Crystals of space group P-6m2: calculated net spin moments per atom

The table below lists the net spin moments per atom of 9 crystals of space group P-6m2, calculated with PBE in CP2K 2026.2. The atomic positions and cell shapes had already been relaxed with PBE+D3(BJ), not with the method used for these calculations. The mean atomic mass depends only on the formula, so it is not a result of the calculations.

```
crystal    mean atomic mass (u)  net moment per atom (μB)
ZrReS4                     67.6                     0.000
ReW2MoSe8                 106.8                     0.030
VW3Se4S4                   87.2                     0.062
ReWSe4                    114.3                     0.062
VW3S8                      71.6                     0.064
TaReSe4                   113.8                     0.065
RuWO4                      58.2                     0.135
NbVSe2S2                   61.0                     0.142
VBi2SbI2                  140.7                     0.428
```

No clear relation between net spin moment per atom and mean atomic mass shows up in this table.